**Crystals of two elements: computed maximum zone-centre phonon frequency without LO shift, mean nearest-neighbour distance and minimum direct gap**

Calculations with HSE06+D3 in VASP were carried out for 7 crystals of two elements, and the resulting maximum zone-centre phonon frequency without LO shift, mean nearest-neighbour distance and minimum direct gap are collected in the table.

```
crystal  structure  max. phonon at Γ, no LO shift (cm⁻¹)  mean nearest-neighbour distance (Å)  minimum direct gap (eV)
N2O           Pnma                               2499.19                               1.1455                      7.7
CO2           R-3c                               2468.96                               1.1621                      8.5
C11F7         C2/m                               2349.88                               1.3247                      3.1
Te2C          Pa-3                               1132.28                               1.8962                      2.2
AsCl3          R-3                                412.56                               2.1854                      5.1
WS2       P6_3/mmc                                460.19                               2.3909                      2.3
InSe         P-6m2                                229.89                               2.6396                      1.2
```

Where a crystal has a higher maximum zone-centre phonon frequency without LO shift than another, its mean nearest-neighbour distance is in most cases smaller. A counterexample is given by WS2 and AsCl3. Although WS2 has the higher maximum zone-centre phonon frequency without LO shift (460.19 cm⁻¹ against 412.56 cm⁻¹), a larger mean nearest-neighbour distance is obtained for it (2.3909 Å against 2.1854 Å). The lowest maximum zone-centre phonon frequency without LO shift is obtained for InSe (229.89 cm⁻¹) and the highest maximum zone-centre phonon frequency without LO shift for N2O (2499.19 cm⁻¹).